VASP 6.6.1 was used with SCAN to calculate the band gaps of the 11 crystals of space group R-3c tabulated below. All structures were relaxed with PBEsol in an earlier step, and were not relaxed again for these calculations. Please note that the mean atomic mass is fixed by the formula alone and is not one of the calculated quantities.

```json
[
  {"crystal": "LuWAs3", "mean atomic mass (u)": 116.72, "band gap (eV)": 0.00},
  {"crystal": "CaSiO3", "mean atomic mass (u)": 23.23, "band gap (eV)": 4.23},
  {"crystal": "Fe2O3", "mean atomic mass (u)": 31.94, "band gap (eV)": 0.00},
  {"crystal": "CaCO3", "mean atomic mass (u)": 20.02, "band gap (eV)": 5.71},
  {"crystal": "CaGeO3", "mean atomic mass (u)": 32.14, "band gap (eV)": 3.36},
  {"crystal": "Sc2O3", "mean atomic mass (u)": 27.58, "band gap (eV)": 4.79},
  {"crystal": "LaNiO3", "mean atomic mass (u)": 49.12, "band gap (eV)": 0.00},
  {"crystal": "ScBO3", "mean atomic mass (u)": 20.75, "band gap (eV)": 4.91},
  {"crystal": "LiNO3", "mean atomic mass (u)": 13.79, "band gap (eV)": 3.52},
  {"crystal": "LaAlO3", "mean atomic mass (u)": 42.78, "band gap (eV)": 4.57},
  {"crystal": "Ru2O3", "mean atomic mass (u)": 50.03, "band gap (eV)": 0.00}
]
```

- Moving down the group in the series CaCO3 5.71 eV, CaSiO3 4.23 eV, CaGeO3 3.36 eV, the band gap goes down with each step.
- In most cases, the entries with a larger band gap are those with a lower mean atomic mass.
- The trend does not hold for Sc2O3 and LiNO3. Although Sc2O3 has the larger band gap of the two (4.79 eV versus 3.52 eV), its mean atomic mass of 27.58 u is higher than that of LiNO3 (13.79 u).
- Of the crystals in the table, 3 contain calcium. Their mean band gap is 4.43 eV, whereas the others average 2.22 eV.